Effective hole mass and density across crystals of space group R3m that contain sulfur

We calculated the effective hole mass and density of 12 crystals of space group R3m that contain sulfur. The method was PBE, and the runs were done in VASP.

| crystal | hole mass (mₑ) | density (g/cm³) |
|---|---|---|
| ZnHgS2 | 0.147 | 5.85 |
| Mg2Pb3SeS4 | 0.265 | 6.10 |
| Cd5SeS4 | 0.320 | 4.76 |
| CdZnS2 | 0.343 | 4.36 |
| MgZn4Se2S3 | 0.386 | 4.05 |
| Zn4HgS5 | 0.467 | 4.82 |
| Be2Cd3S5 | 0.478 | 4.05 |
| MgZn3CdS5 | 0.550 | 3.74 |
| Pb7SeS6 | 0.760 | 5.70 |
| LiInS2 | 0.786 | 3.29 |
| Sc4CdAs4S | 2.152 | 3.67 |
| Rb4MoSeS3 | 2.503 | 3.19 |

In the table, Mg2Pb3SeS4 has the highest density. That value is 6.10 g/cm³. At the other end sits Rb4MoSeS3, with 3.19 g/cm³. Now compare the density with the effective hole mass. Crystals whose density is higher mostly have a smaller effective hole mass. This is a tendency, not a strict rule. Not every pair follows this. For Pb7SeS6, the density is 5.70 g/cm³, above the 4.05 g/cm³ of MgZn4Se2S3. But the effective hole mass of Pb7SeS6 is 0.760 mₑ, which is larger than the 0.386 mₑ of MgZn4Se2S3.